Minimum direct gap, electron affinity and ionisation energy across a set of films that contain tellurium

For 6 films that contain tellurium, we calculated the minimum direct gap, electron affinity and ionisation energy with PBEsol+D3(BJ) in VASP, and the results are listed in the table. Keep in mind that the structures were not relaxed with the same method: the relaxation was done with PBE.

```
crystal            crystal structure   film  minimum direct gap (eV)  electron affinity (eV)  ionisation energy (eV)
Hg5Te3Se2(11-20)                 R3m  9.2 Å                    0.628                    4.54                    5.16
Mg6Te2SeS3(10-10)               P31m  6.4 Å                    2.599                    3.29                    5.89
Ca2TeSe(11-20)                  R-3m  8.7 Å                    1.941                    2.72                    4.53
ZnCdTe2(11-20)                   R3m  4.5 Å                    2.077                    3.41                    5.49
MgHg2Te2Se(100)                I-4m2  9.2 Å                    0.836                    4.53                    5.36
CdTe(10-10)                 wurtzite  8.1 Å                    1.324                    4.07                    5.39
```

Of all the crystals listed, Mg6Te2SeS3(10-10) has the highest ionisation energy (5.89 eV) and Ca2TeSe(11-20) the lowest (4.53 eV). In most cases, going to a crystal with a larger minimum direct gap also brings a higher ionisation energy. Ca2TeSe(11-20) and MgHg2Te2Se(100) run against this: Ca2TeSe(11-20) has the larger minimum direct gap (1.941 eV against 0.836 eV), yet its ionisation energy is lower (4.53 eV against 5.36 eV).